# Computed density of states near the Fermi level, change in volume per atom and distance to the site's neighbours for a set of point defects in crystals that contain aluminium

Unnamed-code calculations at the PBEsol level supplied the density of states near the Fermi level, change in volume per atom and distance to the site's neighbours of the 13 point defects in crystals that contain aluminium collected here.

| crystal | crystal structure | defect | DOS within 0.4 eV of the Fermi level (states/eV per atom) | change in volume (%) | mean distance to neighbours (Å) |
|---|---|---|---|---|---|
| Al2Cu | I4/mcm | 6.25% Sb | 0.30 | 2.66 | 3.000 |
| Ti2Al3Co3 | R3m | 16.7% Cd | 1.01 | 2.10 | 2.888 |
| Al7Si | P4/mmm | Hg-doped, cell of 64 atoms | 0.41 | 0.88 | 2.884 |
| Al10WMo | P312 | In-doped, cell of 48 atoms | 0.20 | 1.05 | 2.845 |
| AlRu | CsCl type | 12.5% Gd | 0.52 | 7.25 | 2.834 |
| AlPt2 | Pnma | 6.25% Pd | 0.36 | −0.13 | 2.786 |
| Al5Mo | P6_322 | W-doped, cell of 36 atoms | 0.20 | −0.03 | 2.775 |
| NbAl2Ni | I-4m2 | Ga-doped, cell of 36 atoms | 0.80 | −0.07 | 2.734 |
| Al6CoCu2Ir3 | Amm2 | 16.7% Ru | 0.35 | −0.19 | 2.716 |
| Al3Ir | P6_3/mmc | 5.56% Pt | 0.24 | 0.15 | 2.693 |
| AlAs | NiAs type | Ge-doped, cell of 48 atoms | 0.26 | 0.49 | 2.667 |
| AlCu3 | P2_1/m | 12.5% Zn | 0.29 | −0.40 | 2.602 |
| Mn6AlCuC2 | P4/mmm | Li-doped, cell of 40 atoms | 0.84 | −0.24 | 1.889 |

In most rows, change in volume per atom and distance to the site's neighbours move together: a larger change in volume per atom usually comes with a larger distance to the site's neighbours. Ge-doped AlAs and AlPt2 with 6.25% Pd do not fit the pattern. The change in volume per atom of Ge-doped AlAs, 0.49 %, is larger than that of AlPt2 with 6.25% Pd, −0.13 %, but its distance to the site's neighbours is smaller: 2.667 Å versus 2.786 Å.